Here I collect 12 crystals of three elements and give their volume per atom and bulk modulus, each calculated with PBEsol using VASP.

| crystal | structure | volume per atom (Å³) | bulk modulus (GPa) |
|---|---|---|---|
| InAuBi | P4/nmm | 25.820 | 72.99 |
| Pt4Te3S | I-42m | 23.955 | 102.52 |
| MgPbS2 | Pmmn | 21.741 | 65.44 |
| LaGa3Rh | I4mm | 19.292 | 95.31 |
| KTaO3 | R-3 | 15.141 | 80.12 |
| GeCO4 | F-43m | 14.963 | 156.06 |
| Ga2PdPt | P4/mmm | 14.566 | 173.43 |
| NiPdSi2 | Pmn2_1 | 13.258 | 176.14 |
| Zr2SiN4 | spinel | 11.694 | 238.61 |
| ScAl3C3 | P6_3/mmc | 11.518 | 173.65 |
| GeSn3O8 | C2/m | 11.475 | 196.22 |
| TaNbB2 | Amm2 | 11.162 | 292.83 |

Of all the crystals here, TaNbB2 has the highest bulk modulus (292.83 GPa), while MgPbS2 has the lowest (65.44 GPa). Crystals with a higher bulk modulus mostly have a smaller volume per atom. The tendency does not hold for Pt4Te3S and KTaO3. The bulk modulus of Pt4Te3S is 102.52 GPa and that of KTaO3 is 80.12 GPa, but the volume per atom of Pt4Te3S, 23.955 Å³, is larger than the 15.141 Å³ of KTaO3.